Crystals of two elements: Poisson's ratio, density of states near the Fermi level, transverse speed of sound and elastic constant C12

The following table gives the Poisson's ratio, density of states near the Fermi level, transverse speed of sound and elastic constant C12 for 10 crystals of two elements. Every entry is the result of an LDA calculation performed with the unnamed code.

| crystal | structure | Poisson's ratio | DOS within 0.2 eV of the Fermi level (states/eV per atom) | transverse speed of sound (km/s) | C12 (GPa) |
|---|---|---|---|---|---|
| Mg2Sn | antifluorite | 0.230 | 0.08 | 2.9 | 29 |
| LaH2 | fluorite | 0.299 | 0.32 | 2.4 | 58 |
| TlAg | P4/mmm | 0.471 | 0.34 | 0.6 | 65 |
| Zn2Ge | antifluorite | 0.412 | 0.20 | 1.5 | 74 |
| Zn2Si | antifluorite | 0.379 | 0.22 | 2.1 | 80 |
| YRh | CsCl type | 0.370 | 0.55 | 2.1 | 110 |
| CrN | rock salt | 0.346 | 0.84 | 4.1 | 187 |
| FeCo | CsCl type | 0.319 | 0.87 | 3.4 | 212 |
| LiPt7 | Fm-3m | 0.335 | 1.13 | 2.2 | 222 |
| MnFe | CsCl type | 0.323 | 1.18 | 3.6 | 249 |

On the whole, crystals with a higher density of states near the Fermi level also have a higher elastic constant C12, although the rule is not without exceptions. I note an exception in LaH2 and Zn2Ge. Although LaH2 has a higher density of states near the Fermi level (0.32 states/eV per atom) than Zn2Ge (0.20 states/eV per atom), its elastic constant C12 of 58 GPa is lower than the 74 GPa found for Zn2Ge. I find another exception in TlAg and Zn2Si. With a density of states near the Fermi level of 0.34 states/eV per atom, TlAg exceeds Zn2Si (0.22 states/eV per atom), but the elastic constant C12 of TlAg, 65 GPa, is lower than the 80 GPa found for Zn2Si. Of the crystals in the table, MnFe has the highest elastic constant C12, 249 GPa, and Mg2Sn the lowest, 29 GPa.